Each of the 10 crystals of space group P4/mmm in the table was calculated with MACE-MPA-0 using MACE, and the columns give their Young's modulus, elastic constant C11 and minimum optical phonon frequency.

```
crystal   Young's modulus (GPa)  C11 (GPa)  min. optical phonon at Γ (cm⁻¹)
AlInAu6                      19     121.71                             34.1
MgSnTe2                      52      63.48                             39.7
Ti4Cu3Ir                     71     144.93                            -75.4
Ti2CuRh                      72     151.73                             96.9
Ge4Te3Se                     78      92.70                            -99.1
VAlCo2                      132     194.16                            106.3
Al2Ni3Cu                    149     180.78                            129.0
Ti2RuMo                     153     310.68                            135.8
NbCo2Cu                     166     264.52                            157.3
GaFe3Co4                    270     377.91                            141.9
```

Of the crystals listed, GaFe3Co4 has the highest elastic constant C11, 377.91 GPa, and MgSnTe2 the lowest, 63.48 GPa. If the crystals are compared in pairs, the one with the higher Young's modulus mostly has the higher elastic constant C11 too. An exception is found in Ge4Te3Se and Ti4Cu3Ir, where the crystal with the higher Young's modulus, Ge4Te3Se (78 GPa against 71 GPa), has the lower elastic constant C11, 92.70 GPa against 144.93 GPa. A negative entry in this table should not be read as a frequency below zero. By convention it marks an imaginary frequency, and an imaginary frequency tells us that the structure is not stable in this form.